The following table holds the Young's modulus and density of 6 crystals with the zinc-blende structure. The values come from calculations in VASP with SCAN.

```
crystal  Young's modulus (GPa)  density (g/cm³)
SiSn                       104             4.47
GaAs                        97             5.28
GaSb                        53             5.52
InAs                        68             5.58
HgSe                        38             7.97
AlAs                       115             3.71
```

As a tendency, the crystals with the higher densities have the lower Young's moduli. The tendency does not hold for InAs compared with GaSb. Although the density of InAs is higher, at 5.58 g/cm³ against 5.52 g/cm³, its Young's modulus of 68 GPa is higher than the 53 GPa of GaSb. In the series AlAs 3.71 g/cm³, GaAs 5.28 g/cm³, InAs 5.58 g/cm³, one element moves down a group of the periodic table, and the density rises at every step.